Crystals of space group C2 that contain phosphorus: shear modulus and longitudinal speed of sound

Calculations with PET-OMat-S in UPET 0.3.1 gave shear modulus and longitudinal speed of sound for 10 crystals of space group C2 that contain phosphorus, as tabulated below.

| crystal | shear modulus (GPa) | longitudinal speed of sound (km/s) |
|---|---|---|
| Cd2Ge2Bi3P | 12.6 | 2.88 |
| Cd2Ge2Bi2AsP | 16.4 | 3.20 |
| NaFeP2S7 | 8.0 | 3.44 |
| Cd2Sn2As3P | 23.4 | 3.90 |
| Zn2Ge2As3P | 40.1 | 4.87 |
| Ta4As3P | 99.9 | 5.15 |
| Ta4AsP3 | 109.8 | 5.55 |
| TaNbP2 | 111.2 | 6.31 |
| TaNb3P4 | 110.2 | 6.68 |
| Ta3Nb3PN5 | 167.9 | 6.89 |

Longitudinal speed of sound and shear modulus tend to rise together: where longitudinal speed of sound is higher, shear modulus is usually higher. NaFeP2S7 and Cd2Ge2Bi3P do not fit this pattern. Longitudinal speed of sound is higher for NaFeP2S7 (3.44 km/s against 2.88 km/s), while its shear modulus is lower (8.0 GPa against 12.6 GPa).

The 3 crystals that contain niobium have a mean longitudinal speed of sound of 6.63 km/s. The others average 4.14 km/s. The highest longitudinal speed of sound in the table belongs to Ta3Nb3PN5 at 6.89 km/s, the lowest to Cd2Ge2Bi3P at 2.88 km/s.